This table holds the volume per atom, minimum direct gap, formation energy and lattice parameter c that I calculated for 7 crystals of space group I-4 that contain tellurium. The calculations were done with AM05 in SIESTA.

```
crystal,volume per atom (Å³),minimum direct gap (eV),formation energy (eV/atom),c (Å)
CaIn2Te4,35.35,1.52,-0.60,9.22
NaAl2AgTe4,32.46,1.58,-0.43,11.74
LiAl2AgTe4,30.42,1.89,-0.46,11.99
Al2CuAgTe4,29.12,1.20,-0.23,12.14
ZnIn2Te4,33.16,0.94,-0.32,12.36
In2CdTe4,35.00,0.86,-0.33,12.50
MgIn2Te4,35.20,1.16,-0.45,12.52
```

The largest value of lattice parameter c in this set, 12.52 Å, is that of MgIn2Te4. The smallest, 9.22 Å, is that of CaIn2Te4. In most cases a larger minimum direct gap goes along with a smaller lattice parameter c. This does not hold for LiAl2AgTe4 and CaIn2Te4. Although LiAl2AgTe4 has the larger minimum direct gap (1.89 eV against 1.52 eV), its lattice parameter c of 11.99 Å is larger than that of CaIn2Te4, 9.22 Å.